Table 1 lists the work function and density of states near the Fermi level of 10 films that contain scandium. I calculated all values with LDA in GPAW. The crystal structures were relaxed beforehand with PBE.

```
crystal	crystal structure	film	work function (eV)	DOS within 0.2 eV of the Fermi level (states/eV per atom)
LuSc(0001)	–	11 Å, Sc at the surface	3.39	2.903
YSc2Cu3(110)	–	7 Å, Sc at the surface	3.70	1.111
Sc2Pt3Si2(010)	Pbam	13.1 Å	3.92	0.406
ScMnAu4(010)	C2/m	5.4 Å	4.37	0.675
ScTaGe4(110)	F222	4.5 Å	4.40	0.494
ScNbSi4(010)	Amm2	3.6 Å	4.52	0.563
ScP(001)	rock salt	10.6 Å	4.65	0.141
ScAg2(001)	I4/mmm	9.0 Å	4.77	0.959
ScPt3(111)	–	9 Å, Sc at the surface	5.22	0.972
ScZnPt6(111)	–	9 Å, Zn at the surface	5.39	0.879
```

The calculated density of states near the Fermi level is lowest for ScP(001), with 0.141 states/eV per atom, and highest for LuSc(0001), with 2.903 states/eV per atom. Across this set, the density of states near the Fermi level does not follow the work function in any clear way.